Crystals of three elements, maximum atomic spin moment and Fermi velocity from calculation

Calculations with TPSS in VASP give the maximum atomic spin moment and Fermi velocity of the 12 crystals of three elements shown in the table. The crystal structures were relaxed beforehand with PBE.

| crystal | max. spin moment of an atom (μB) | mean Fermi velocity (×10⁵ m/s) |
|---|---|---|
| Co2RhRu (Cm) | 1.49 | 2.7 |
| TiAlP2 (P-4m2) | 0.71 | 2.3 |
| Mn2TeSe (R3m) | 4.45 | 1.6 |
| MnCo2Si (Heusler) | 2.97 | 5.1 |
| LiMnO2 (R3m) | 3.71 | 1.5 |
| FeCoNi2 (F-43m) | 2.73 | 2.3 |
| MnNi2Sn (Heusler) | 3.65 | 4.7 |
| MgCuO2 (R-3m) | 0.61 | 1.3 |
| Co2RuSi (Heusler) | 1.48 | 3.5 |
| FeCoPd (P3m1) | 2.85 | 2.6 |
| CoPdPt (P3m1) | 2.02 | 3.8 |
| CoCuAg2 (R3m) | 1.82 | 4.7 |

Across the table, maximum atomic spin moment does not follow Fermi velocity in any evident way. The 7 crystals that contain cobalt have a mean Fermi velocity of 3.5 ×10⁵ m/s, the others one of 2.3 ×10⁵ m/s.